Computed mean nearest-neighbour distance and formation energy for crystals of space group C2/m

The table that follows reports the mean nearest-neighbour distance and formation energy of 13 crystals of space group C2/m, each calculated with PBE in the unnamed code.

```
crystal,mean nearest-neighbour distance (Å),formation energy (eV/atom)
Y2Si2O7,1.7552,-3.23
TiO2,1.8610,-3.06
Hf5C5O2,1.9469,-1.27
ZrTiZn2O6,1.9572,-2.43
HfW3O8,1.9982,-2.13
Cr2GaAuO4,2.0246,-1.39
Na2FeCoF6,2.1178,-2.18
Hf2TiWC4,2.2175,-0.73
Sc7GaN8,2.2319,-1.64
Fe3Pt2,2.5773,-0.10
MnFe2CoNi2Pt2,2.6145,-0.12
IrRu2,2.6500,-0.04
Hf4CdPd,2.9782,-0.28
```

- Among these crystals, IrRu2 has the highest formation energy at −0.04 eV/atom, while Y2Si2O7 has the lowest at −3.23 eV/atom.
- There is a broad tendency for the formation energy to be higher in crystals whose mean nearest-neighbour distance is larger.
- Compare Na2FeCoF6 with Hf5C5O2. The mean nearest-neighbour distance is larger for Na2FeCoF6 (2.1178 Å against 1.9469 Å), but the formation energy of Na2FeCoF6 is lower (−2.18 eV/atom against −1.27 eV/atom).
- The 6 crystals that contain oxygen have a mean formation energy of −2.25 eV/atom, while the others average −0.73 eV/atom.